Densities of states near the Fermi level of crystals that contain nickel

This table brings together 8 crystals that contain nickel and reports their densities of states near the Fermi level, which we compute with SCAN in VASP 6.6.1. All calculations start from structures that r2SCAN had already relaxed. The formula alone determines the mean atomic mass, so this column is not a calculated result.

| crystal | structure | mean atomic mass (u) | DOS within 0.2 eV of the Fermi level (states/eV per atom) |
|---|---|---|---|
| LaNi2Sn2 | I4/mmm | 98.7 | 0.8 |
| AlNiAgPt | Pmmm | 97.2 | 0.3 |
| La2InNi2 | P4/mbm | 102.0 | 0.7 |
| Al4NiCuRhRu | Pmm2 | 54.3 | 0.4 |
| NiRuGe4 | R-3m | 75.0 | 0.5 |
| CoNiPdSi6 | Imm2 | 43.6 | 0.1 |
| Ni2PdPtSi4 | Pm | 66.4 | 0.3 |
| NiRh2Ge3 | P-3m1 | 80.4 | 0.5 |

As a rule, the crystals with the higher mean atomic mass also show the higher density of states near the Fermi level. AlNiAgPt and NiRuGe4 run against this trend: AlNiAgPt has the higher mean atomic mass (97.2 u against 75.0 u), yet its density of states near the Fermi level is lower, 0.3 states/eV per atom against 0.5 states/eV per atom. At the top of the range in density of states near the Fermi level stands LaNi2Sn2 with 0.8 states/eV per atom. At the bottom stands CoNiPdSi6 with 0.1 states/eV per atom. LaNi2Sn2 and AlNiAgPt have nearly the same mean atomic mass, 98.7 u and 97.2 u, but their density of states near the Fermi level differs clearly: 0.8 states/eV per atom against 0.3 states/eV per atom. The calculations say nothing about whether each of these crystals can be made, and some remain purely on paper.